With PBE+D3(BJ) in VASP, the formation energies were calculated for 10 crystals of space group Cm that contain sulfur. The table collects the results. Of the listed quantities, only the mean atomic mass is not a calculated result, since the formula fixes it.

| crystal | formation energy (eV/atom) | mean atomic mass (u) |
|---|---|---|
| BiSb3TeSe4S | -0.25 | 104.98 |
| Pt5Se7S3 | -0.40 | 108.29 |
| TaBiSe2S2 | -0.52 | 102.00 |
| TaBiS4 | -0.61 | 86.36 |
| TiPt2Se4S2 | -0.63 | 90.89 |
| HfPt2TeS5 | -0.71 | 95.17 |
| Ta2PdSeS5 | -0.91 | 78.62 |
| Ti2TeSe2S | -1.09 | 68.89 |
| ZrHf2Se4S2 | -1.45 | 92.02 |
| Zr4Se3S5 | -1.54 | 63.51 |

Across the table, a higher mean atomic mass is mostly found in crystals whose formation energy is higher. Against this tendency, TaBiS4 has a higher formation energy than HfPt2TeS5 (-0.61 eV/atom against -0.71 eV/atom) but a lower mean atomic mass (86.36 u against 95.17 u). Likewise, Ta2PdSeS5 has a higher formation energy than ZrHf2Se4S2 (-0.91 eV/atom and -1.45 eV/atom, respectively), while its mean atomic mass is lower than that of ZrHf2Se4S2 (78.62 u against 92.02 u).